Calculated density, volume per atom, formation energy and Fermi velocity of crystals that contain silicon

Below are the density, volume per atom, formation energy and Fermi velocity of 7 crystals that contain silicon. All values come from r2SCAN calculations run in the unnamed code.

| crystal | density (g/cm³) | volume per atom (Å³) | formation energy (eV/atom) | mean Fermi velocity (×10⁵ m/s) |
|---|---|---|---|---|
| VSiC2 (R3m) | 3.92 | 10.914 | −0.04 | 2.7 |
| WSiC2 (R3m) | 8.43 | 11.616 | 0.24 | 3.5 |
| NbSiC2 (R3m) | 4.89 | 12.301 | 0.02 | 3.4 |
| TaSiC2 (P-4m2) | 7.84 | 12.339 | 0.11 | 4.2 |
| CoSi2 (fluorite) | 5.09 | 12.512 | −0.41 | 7.8 |
| NiSi (rock salt) | 5.53 | 13.021 | 0.12 | 8.4 |
| NiSi (P6_3/mmc) | 4.78 | 15.074 | 0.03 | 7.7 |

The volume per atom and the Fermi velocity mostly move together here. A crystal with a larger volume per atom usually also has a higher Fermi velocity. The trend does not hold for NbSiC2 and WSiC2. The volume per atom is 12.301 Å³ for NbSiC2 and 11.616 Å³ for WSiC2, while the Fermi velocity is 3.4 ×10⁵ m/s for NbSiC2, which is lower than the 3.5 ×10⁵ m/s of WSiC2. For the volume per atom, the range runs from 10.914 Å³ for VSiC2 up to 15.074 Å³ for NiSi (P6_3/mmc). If we take only the 4 crystals that contain carbon, the mean volume per atom is 11.793 Å³. For the rest it is 13.536 Å³.